## Densities of states near the Fermi level across crystals of space group R-3m

The table below lists the densities of states near the Fermi level of 10 crystals of space group R-3m, calculated with LDA in GPAW. The geometries are taken from an earlier relaxation carried out with PBE. The mean atomic mass needs no calculation of this kind, since it is fixed by the formula of each crystal.

```
crystal   DOS within 0.2 eV of the Fermi level (states/eV per atom)  mean atomic mass (u)
ZnHgSe2                                                         0.4                   106
ZnPbSe2                                                         0.0                   108
AlAuTe2                                                         0.5                   120
AlAgTe2                                                         0.4                    98
CoRuSi4                                                         0.3                    45
ZnNiSe2                                                         0.6                    71
AlCuTe2                                                         0.5                    86
Al2Cu5Pt                                                        0.3                    71
NaVSe2                                                          1.1                    58
Mg2ZnPt3                                                        0.4                   117
```

Within this table there is no discernible connection between the density of states near the Fermi level and the mean atomic mass. Replacing one element by the next one down its group does not change the density of states near the Fermi level in a single direction: AlCuTe2 0.5 states/eV per atom, AlAgTe2 0.4 states/eV per atom, AlAuTe2 0.5 states/eV per atom.